## Crystals of space group P3m1: mean nearest-neighbour distance, Poisson's ratio and transverse speed of sound

This table holds calculated mean nearest-neighbour distance, Poisson's ratio and transverse speed of sound for 11 crystals of space group P3m1. The method is PET-OMat-S, and the program is UPET.

```
crystal      mean nearest-neighbour distance (Å)  Poisson's ratio  transverse speed of sound (km/s)
AlGa2Sb2As                                 2.587             0.24                             2.544
Ge3C                                       2.144             0.28                             2.816
ZrTaCN                                     2.274             0.27                             3.603
TaSi4C5                                    1.923             0.24                             4.888
In2CoNi2                                   2.501             0.39                             1.745
Zn2HgTe2S                                  2.566             0.33                             1.671
Ta2W3MoN6                                  1.989             0.41                             2.079
TaWMo2N4                                   2.173             0.24                             4.145
NbAlC2                                     2.056             0.30                             4.301
VMo7C4                                     2.087             0.27                             3.932
Ga2In2BiAs3                                2.624             0.32                             1.754
```

Crystals with a higher Poisson's ratio mostly have a lower transverse speed of sound. AlGa2Sb2As and NbAlC2 are one counterexample. The Poisson's ratio of NbAlC2 (0.30) is higher than that of AlGa2Sb2As (0.24), but the transverse speed of sound of NbAlC2 (4.301 km/s) is higher than that of AlGa2Sb2As (2.544 km/s).